## Point defects in crystals that contain tantalum compared by distance to the site's neighbours, density of states near the Fermi level, substitution energy and change in volume per atom

This entry collects calculated values of the distance to the site's neighbours, density of states near the Fermi level, substitution energy and change in volume per atom for 14 point defects in crystals that contain tantalum. All calculations were carried out in Quantum ESPRESSO at the PBEsol level.

```
crystal       crystal structure                      defect  mean distance to neighbours (Å)  DOS within 0.4 eV of the Fermi level (states/eV per atom)  substitution energy (eV)  change in volume (%)
TaNbCr4                   F-43m  Zr-doped, cell of 24 atoms                            2.904                                                       1.03                      0.24                 1.047
Ta6Ni16Si7                Fm-3m  Ge-doped, cell of 29 atoms                            2.286                                                       0.64                      1.18                 0.772
Zr3Ta3Mo2Si4               Amm2   W-doped, cell of 24 atoms                            3.019                                                       0.64                      0.20                −0.059
TiTaSi2                    Immm  Hf-doped, cell of 32 atoms                            2.846                                                       0.49                      0.34                 1.197
TaWMoN3                    P3m1  Bi-doped, cell of 24 atoms                            2.458                                                       0.47                      6.45                 4.235
Ta2N                  CdI2 type  Se-doped, cell of 27 atoms                            2.403                                                       0.45                      5.69                 4.595
TaSiC2                   P6_3mc   N-doped, cell of 32 atoms                            1.992                                                       0.39                     −1.19                −0.558
ZrTiTaN3                   P3m1   W-doped, cell of 24 atoms                            2.192                                                       0.37                      1.91                −0.260
TaNbSi2C4                  P3m1  In-doped, cell of 32 atoms                            2.181                                                       0.35                      1.88                 2.673
Zr2TaNbN4                  Pmm2  Bi-doped, cell of 32 atoms                            2.395                                                       0.34                      6.45                 2.997
TaW2Mo2C5                  P3m1  Nb-doped, cell of 40 atoms                            2.224                                                       0.33                      0.18                 0.441
TiTaC2                     R-3m  Nb-doped, cell of 28 atoms                            2.207                                                       0.29                      0.18                 0.016
TaNb3N4                   P-6m2   F-doped, cell of 32 atoms                            2.299                                                       0.26                      2.51                 1.403
TaN                     WC type   O-doped, cell of 36 atoms                            2.240                                                       0.08                     −0.30                 0.097
```

Although the substitution energy of W-doped ZrTiTaN3 (1.91 eV) is close to that of In-doped TaNbSi2C4 (1.88 eV), their change in volume per atom values, −0.260 % and 2.673 %, are distinctly different. A tendency can be seen for the change in volume per atom to be larger in those crystals whose substitution energy is higher. An exception is W-doped ZrTiTaN3 compared with Zr-doped TaNbCr4: its substitution energy is higher, 1.91 eV against 0.24 eV, yet its change in volume per atom, −0.260 %, is smaller than the 1.047 % of Zr-doped TaNbCr4. Of the crystals listed, 6 contain nitrogen. Their substitution energy averages 3.79 eV, while the remaining crystals average 0.38 eV. Only neutral defects are treated, and the energies assume that atoms are exchanged with the pure elements.